**Change in volume per atom and distance to the site's neighbours of point defects in crystals that contain indium, calculated values**

Using UPET at the PET-OMat-S level, I obtained the change in volume per atom and distance to the site's neighbours of 10 point defects in crystals that contain indium, as listed below.

<table>
<tr><th>crystal</th><th>crystal structure</th><th>defect</th><th>change in volume (%)</th><th>mean distance to neighbours (Å)</th></tr>
<tr><td>InBi</td><td>P4/nmm</td><td>25% Ge</td><td>-0.53</td><td>3.519</td></tr>
<tr><td>InSb</td><td>I-4m2</td><td>6.25% Pb, +1.5% biaxial strain in the (001) plane</td><td>0.88</td><td>2.980</td></tr>
<tr><td>AlIn2SbP2</td><td>I-4m2</td><td>Pb-doped, cell of 30 atoms</td><td>1.07</td><td>2.816</td></tr>
<tr><td>GaInAsP</td><td>Cm</td><td>25% Pb</td><td>5.20</td><td>2.761</td></tr>
<tr><td>GaInS3</td><td>R32</td><td>Sn-doped, cell of 30 atoms</td><td>0.52</td><td>2.632</td></tr>
<tr><td>Al2In5AsP6</td><td>Imm2</td><td>20% Sn</td><td>1.35</td><td>2.590</td></tr>
<tr><td>AlIn4P5</td><td>R3m</td><td>8.33% Zn</td><td>-1.60</td><td>2.400</td></tr>
<tr><td>GaInN2</td><td>Cm</td><td>16.7% Cd</td><td>3.14</td><td>2.236</td></tr>
<tr><td>In2SiGeO7</td><td>Cm</td><td>Hf-doped, cell of 44 atoms</td><td>0.04</td><td>2.099</td></tr>
<tr><td>ScIn3N4</td><td>Pm</td><td>Hf-doped, cell of 32 atoms</td><td>0.28</td><td>2.078</td></tr>
</table>

The distance to the site's neighbours and the change in volume per atom do not appear to be related in any clear way here.